We now look at 9 crystals that contain aluminium. Their band gaps, as given below, come from DSH calculations carried out in VASP 6.6.1. The crystal structures were not relaxed with the same method. That step had already been done with r2SCAN. The mean atomic mass follows from the formula and does not depend on the calculations.

| crystal | structure | mean atomic mass (u) | band gap (eV) |
|---|---|---|---|
| Al2Ag2TeSe3 | C2 | 79.28 | 2.64 |
| Al2CuAsSe2 | I-4m2 | 58.40 | 2.19 |
| Al4Cu2AsPSe4 | C222 | 54.73 | 2.33 |
| AlAgO2 | P6_3/mmc | 41.71 | 3.51 |
| Al3InN4 | P3m1 | 31.47 | 3.05 |
| AlP | P4_2/mnm | 28.98 | 2.75 |
| AlP | zinc blende | 28.98 | 2.53 |
| GaAl3N4 | P3m1 | 25.84 | 5.38 |
| ScAl3N4 | P3m1 | 22.74 | 5.02 |

Crystals with a higher mean atomic mass mostly have a smaller band gap, although this is a tendency rather than a strict rule. An exception appears with AlAgO2 and AlP (zinc blende). The band gap of AlAgO2 is larger (3.51 eV, against 2.53 eV for AlP (zinc blende)), even though AlAgO2 has the higher mean atomic mass (41.71 u, against 28.98 u). The mean band gap is 4.48 eV among the 3 crystals that contain nitrogen and 2.66 eV among the rest.